For 8 crystals that contain zinc, the table reports band gaps as obtained from calculations with r2SCAN+D3(BJ). These calculations were carried out in VASP. Before these calculations, all structures had been relaxed with r2SCAN. The mean atomic mass is included for reference. It is obtained from the formula rather than computed.

```
crystal     structure  band gap (eV)  mean atomic mass (u)
MgZnO2           R-3m           3.36                 30.42
SrZnO2           Cmcm           2.71                 46.25
MgZn2O3         P-3m1           2.59                 33.84
MgZn3O4            Cm           1.81                 35.56
MgZn2S3         P-3m1           1.09                 41.87
Zn6TeSe3S2       P3m1           0.82                 68.41
ZnGeAs2         I-42d           0.61                 71.96
ZnTe        NiAs type           0.00                 96.49
```

The data show a tendency for the band gap and the mean atomic mass to move in opposite directions. A crystal with a larger band gap mostly has a lower mean atomic mass. The trend does not hold for SrZnO2 relative to MgZn3O4. The band gap is larger for SrZnO2 (2.71 eV) than for MgZn3O4 (1.81 eV). The mean atomic mass of SrZnO2 (46.25 u) is nonetheless higher than that of MgZn3O4 (35.56 u).